The maximum atomic spin moment and maximum gap near the Fermi level of 9 point defects in crystals that contain magnesium are given below. Each value is a calculated result. The calculations used LDA in VASP 6.6.1.

| crystal | crystal structure | defect | max. spin moment of an atom (μB) | max. gap near the Fermi level (eV) |
|---|---|---|---|---|
| Mg4I3Br5 | – | 11.1% S, sheet | 0.37 | 3.537 |
| Mg2TiO4 | P4_122 | N-doped, cell of 28 atoms | 0.47 | 2.363 |
| Mg2TiGeO6 | R3 | Ti interstitial, cell of 41 atoms | 0.46 | 2.299 |
| MgTiBi2O6 | R3 | Ti-on-Bi antisite (site 2 of 2), cell of 30 atoms | 0.33 | 2.098 |
| MgGaInO4 | R3m | Ga vacancy, cell of 27 atoms | 0.47 | 2.072 |
| Mg4Se3S | R3m | Mg vacancy (site 2 of 4), cell of 31 atoms | 0.34 | 1.949 |
| Mg4CdCuO6 | P2/m | 8.33% N | 0.63 | 1.717 |
| MgZnO2 | R-3m | Ni-doped, cell of 28 atoms | 1.50 | 1.331 |
| MgZn3O4 | Amm2 | N-doped, cell of 32 atoms | 0.31 | 1.132 |

The maximum atomic spin moment does not follow the maximum gap near the Fermi level in any clear way here. Mg4I3Br5 with 11.1% S has the largest maximum gap near the Fermi level in the table, at 3.537 eV. N-doped MgZn3O4 has the smallest, at 1.132 eV.